We calculated lattice parameter a and effective hole mass for 15 crystals of space group Cmmm that contain oxygen with PBEsol. SIESTA was used for all runs. The results are listed below.

<table>
<tr><th>crystal</th><th>a (Å)</th><th>hole mass (mₑ)</th></tr>
<tr><td>Ba2SrZr2SnO9</td><td>5.870</td><td>1.154</td></tr>
<tr><td>Si3CO8</td><td>5.873</td><td>1.345</td></tr>
<tr><td>Si3GeO8</td><td>5.989</td><td>1.226</td></tr>
<tr><td>Si3SnO8</td><td>6.042</td><td>1.359</td></tr>
<tr><td>ScPO4</td><td>6.205</td><td>1.796</td></tr>
<tr><td>TiSiO4</td><td>6.236</td><td>1.688</td></tr>
<tr><td>HfSiO4</td><td>6.327</td><td>1.615</td></tr>
<tr><td>ScAsO4</td><td>6.391</td><td>1.632</td></tr>
<tr><td>HfGeO4</td><td>6.523</td><td>1.643</td></tr>
<tr><td>ZrGeO4</td><td>6.556</td><td>1.685</td></tr>
<tr><td>ScSbO4</td><td>6.607</td><td>1.552</td></tr>
<tr><td>HfTiO4</td><td>6.617</td><td>1.980</td></tr>
<tr><td>YNbO4</td><td>6.883</td><td>2.312</td></tr>
<tr><td>NbBiO4</td><td>7.214</td><td>0.366</td></tr>
<tr><td>LiInO2</td><td>7.604</td><td>0.971</td></tr>
</table>

For these crystals, the effective hole mass and the lattice parameter a appear unrelated. The effective hole mass drops at each step down the group in the series ScPO4 1.796 mₑ, ScAsO4 1.632 mₑ, ScSbO4 1.552 mₑ.